All 17 crystals that contain cobalt in the table were calculated in VASP with PBEsol, and the Debye temperature, mean nearest-neighbour distance, longitudinal speed of sound and Poisson's ratio given are the resulting values.

```
crystal	elastic Debye temperature (K)	mean nearest-neighbour distance (Å)	longitudinal speed of sound (km/s)	Poisson's ratio
MnFeCo (I4mm)	491.5	2.41	5.7	0.2465
ZnCoRuGe (F-43m)	419.4	2.52	5.7	0.3284
Al2CoNi (Cmmm)	520.9	2.46	6.8	0.3150
NbAlCoRu (P4mm)	425.4	2.58	6.1	0.3379
Co2AgMo (P4/mmm)	394.3	2.57	5.7	0.3493
Co3PdSi4 (R3)	533.7	2.33	6.9	0.3162
ZnCo3C (Pm-3m)	594.8	2.00	7.0	0.2830
MgCo3C (Pm-3m)	650.2	2.02	7.5	0.2595
Ti3Co3Si2Ge (P-62m)	561.0	2.39	7.2	0.2792
NaLi2Co3O6 (C2/m)	687.2	1.96	7.4	0.2563
KCoF3 (cubic perovskite)	403.7	2.18	5.7	0.3326
Nb4Co4SiGe3 (P-43m)	496.9	2.43	6.6	0.2722
CoPtSi2 (Pmc2_1)	450.1	2.29	5.9	0.2910
Co3NiSi8 (Pm-3m)	564.4	2.30	7.6	0.3181
In2CoNi (P4/mmm)	320.9	2.67	4.7	0.3315
Ti2FeCo (Heusler)	478.6	2.53	6.5	0.3237
CoGe (P2_13)	450.5	2.36	5.7	0.2946
```

The Poisson's ratio ranges from 0.2465 for MnFeCo up to 0.3493 for Co2AgMo. A higher Poisson's ratio tends to go with a lower Debye temperature, although not in every case. Comparing ZnCo3C and MnFeCo shows an exception. The Poisson's ratio is higher for ZnCo3C (0.2830) than for MnFeCo (0.2465). The Debye temperature, however, is higher for ZnCo3C (594.8 K) than for MnFeCo (491.5 K). Another counter-example: although Co3NiSi8 has a higher Poisson's ratio than Nb4Co4SiGe3 (0.3181 and 0.2722 respectively), its Debye temperature is higher, at 564.4 K compared with 496.9 K.